For 7 crystals that contain rhenium, formation energy and density of states near the Fermi level were calculated with optB88-vdW, using SIESTA 5.4.2. The table gives the results. The formula alone gives the mean atomic mass. It is not an output of the calculations.

| crystal | structure | formation energy (eV/atom) | mean atomic mass (u) | DOS within 0.2 eV of the Fermi level (states/eV per atom) |
|---|---|---|---|---|
| ZnNi2Re | Pmmm | -0.07 | 92.24 | 0.79 |
| PtReTe4 | P2/m | 0.08 | 148.62 | 0.68 |
| PtReSe4 | P2/m | -0.10 | 116.20 | 0.67 |
| ReSnSe4 | P2/m | -0.19 | 103.47 | 0.59 |
| ScTaV2Re2 | Imm2 | -0.31 | 116.70 | 0.48 |
| TaReMoP3 | Amm2 | -0.53 | 92.67 | 0.44 |
| ReTcO6 | P4/mmm | -1.78 | 47.40 | 0.27 |

Sorting by density of states near the Fermi level brings out a trend. A higher density of states near the Fermi level generally means a higher formation energy. The tendency does not always hold. For ZnNi2Re, the density of states near the Fermi level is higher than for PtReTe4 (0.79 states/eV per atom against 0.68 states/eV per atom), and still its formation energy is lower (-0.07 eV/atom against 0.08 eV/atom).